### Young's modulus and transverse speed of sound of crystals of four elements

For 15 crystals of four elements the calculated Young's modulus and transverse speed of sound are given below. The calculations used PET-OMAD-S and were run in UPET.

| crystal | Young's modulus (GPa) | transverse speed of sound (km/s) |
|---|---|---|
| Mg2VGaP4 (I-4) | 47.3 | 2.5 |
| SnPb3Te2Se2 (C2/m) | 57.5 | 1.7 |
| Sn2Pb2Se3S (I4/mmm) | 59.9 | 1.8 |
| CdHgW2O8 (P2) | 76.1 | 1.8 |
| AlGa3SbAs3 (P3m1) | 82.7 | 2.6 |
| Ga5InAs2P4 (P1) | 98.0 | 2.9 |
| Ga3In2AsN6 (P3m1) | 122.4 | 2.7 |
| YScNi2Bi2 (P-4m2) | 134.8 | 2.5 |
| LuYPt2Sb2 (P-4m2) | 135.5 | 2.2 |
| Sc3CuAu2Si3 (Amm2) | 170.8 | 3.0 |
| AlB4Sb2As3 (Imm2) | 173.0 | 3.7 |
| Zr2HfSi3N8 (P1) | 195.3 | 3.6 |
| LuNi2B2C (I4/mmm) | 198.2 | 2.9 |
| Ba2TaGaO6 (P4/mmm) | 240.2 | 3.5 |
| ZrNb2MoN4 (P-3m1) | 414.9 | 4.5 |

Of all entries, ZrNb2MoN4 shows the highest Young's modulus (414.9 GPa) and Mg2VGaP4 the lowest (47.3 GPa). Crystals with a higher transverse speed of sound tend to have a higher Young's modulus as well, though not in every case. Compare Mg2VGaP4 and CdHgW2O8: transverse speed of sound 2.5 km/s and 1.8 km/s, Young's modulus 47.3 GPa and 76.1 GPa. Here the crystal with the higher transverse speed of sound has the lower Young's modulus, against the trend. Averaged over the 3 crystals that contain nitrogen, the Young's modulus is 244.2 GPa. For the rest it is 122.8 GPa.